Tabulated are calculated minimum direct gap and lattice parameter c (PBEsol+D3(BJ), SIESTA) for 7 crystals of space group R-3c.

| crystal | minimum direct gap (eV) | c (Å) |
|---|---|---|
| In2S3 | 0.69 | 17.4620 |
| In2O3 | 1.08 | 14.4437 |
| MgGeO3 | 2.25 | 13.9526 |
| Ga2O3 | 2.85 | 13.3755 |
| LiNO3 | 3.21 | 14.6768 |
| LaAlO3 | 3.85 | 12.9806 |
| Al2O3 | 6.12 | 12.9355 |

The lattice parameter c ranges from 12.9355 Å for Al2O3 to 17.4620 Å for In2S3. Where the lattice parameter c is larger, the minimum direct gap is usually smaller. The trend does not hold for LiNO3 and MgGeO3: with a larger lattice parameter c (14.6768 Å against 13.9526 Å), LiNO3 has a larger minimum direct gap (3.21 eV against 2.25 eV). Along Al2O3 12.9355 Å, Ga2O3 13.3755 Å, In2O3 14.4437 Å, each step down the group increases the lattice parameter c.